Calculated with MS2 in VASP, the band gap, shear modulus, longitudinal speed of sound and Poisson's ratio of 10 crystals of three elements are collected in the table below.

```
crystal                     band gap (eV)  shear modulus (GPa)  longitudinal speed of sound (km/s)  Poisson's ratio
Ca3GeAs (Pm-3m)                      0.00                   22                               4.810             0.24
ScIn3N4 (Pm-3m)                      0.21                  108                               6.627             0.25
ZrPdSn (half-Heusler)                0.47                   63                               5.109             0.29
ScInN2 (P4/mmm)                      0.60                  124                               7.471             0.24
Sc3InN4 (Pm-3m)                      0.66                  147                               8.643             0.21
CsSnCl3 (cubic perovskite)           0.84                   10                               3.302             0.31
CsGeCl3 (cubic perovskite)           1.00                   12                               3.385             0.28
ZrPtSn (half-Heusler)                1.01                   72                               4.840             0.29
CsPbCl3 (cubic perovskite)           2.22                   10                               3.077             0.32
CsCdCl3 (cubic perovskite)           2.24                   16                               3.737             0.30
```

Crystals with a higher Poisson's ratio mostly have a lower longitudinal speed of sound. Compare ZrPdSn and Ca3GeAs. Although the Poisson's ratio of ZrPdSn is higher (0.29 against 0.24), its longitudinal speed of sound (5.109 km/s) is higher than the 4.810 km/s of Ca3GeAs. Of all entries, CsPbCl3 shows the highest Poisson's ratio and Sc3InN4 the lowest, with 0.32 and 0.21 respectively.